Calculated values only: band gap and effective electron mass of 10 crystals that contain rubidium, obtained with GPAW 26.7.0 at the PBE level. No calculation lies behind the mean atomic mass. It is fixed by the composition in the formula.

```
crystal              band gap (eV)  electron mass (mₑ)  mean atomic mass (u)
Rb5AuSe3 (P-62m)             0.634               0.255                  95.7
Cs2RbSn3Br9 (P-3m1)          0.623               0.129                  95.1
Rb2S (antifluorite)          1.966               0.344                  67.7
RbNaSe (Cmcm)                1.240               0.235                  62.5
Rb3KCd4Cl12 (Im-3m)          1.764               0.247                  58.5
CsRb3Ga4S8 (C2)              2.900               0.328                  57.8
Rb2Na2Se3S3 (Cm)             0.312               0.344                  55.0
RbKCd2F6 (Fm-3m)             3.072               0.443                  46.3
Rb3NbO8 (I-42m)              2.818               2.261                  39.8
RbNa3Mg4F12 (Im-3m)          6.195               0.537                  24.0
```

- The mean atomic mass mostly runs against the effective electron mass here, with some exceptions.
- Compare Rb5AuSe3 with RbNaSe. The effective electron mass of Rb5AuSe3 is 0.255 mₑ, that of RbNaSe 0.235 mₑ, and yet the mean atomic mass of Rb5AuSe3 (95.7 u) is higher than that of RbNaSe (62.5 u).
- Rb2S is a further exception: its effective electron mass of 0.344 mₑ is larger than the 0.247 mₑ of Rb3KCd4Cl12, yet its mean atomic mass, 67.7 u, is higher than that of Rb3KCd4Cl12 (58.5 u).

Usually PBE gives band gaps below the measured ones.